Computed formation energy and maximum zone-centre phonon frequency without LO shift for a set of crystals that contain tin

We calculated the formation energy and maximum zone-centre phonon frequency without LO shift of 8 crystals that contain tin at the PBEsol level with VASP 6.6.1. The values are listed in the table below. No conclusion about the synthesis of these crystals can be drawn from calculations of this type, and some of the structures exist only on paper.

| crystal | structure | formation energy (eV/atom) | max. phonon at Γ, no LO shift (cm⁻¹) |
|---|---|---|---|
| Sc2TiSnO7 | Cm | -2.929 | 925.14 |
| CaTi2SnO6 | P4/mmm | -2.766 | 814.20 |
| Hf2SnPbO6 | P4/mmm | -2.578 | 782.89 |
| Mg2GeSnO6 | R3 | -2.196 | 649.87 |
| SnF2 | rutile | -2.165 | 351.56 |
| CoNiCuSn | F-43m | 0.030 | 228.93 |
| CuAuSn2 | Pmma | -0.130 | 206.95 |
| Sn2TeSe | R-3m | -0.364 | 127.39 |

On the whole, the formation energy tends to be lower where the maximum zone-centre phonon frequency without LO shift is higher. CoNiCuSn and Sn2TeSe provide a counterexample. The maximum zone-centre phonon frequency without LO shift of CoNiCuSn is higher (228.93 cm⁻¹ against 127.39 cm⁻¹), but the formation energy of CoNiCuSn is higher (0.030 eV/atom against -0.364 eV/atom). Of the crystals listed, 4 contain oxygen. Their formation energy averages -2.617 eV/atom, whereas the remaining crystals average -0.657 eV/atom. The values of formation energy span the interval between -2.929 eV/atom, for Sc2TiSnO7, and 0.030 eV/atom, for CoNiCuSn.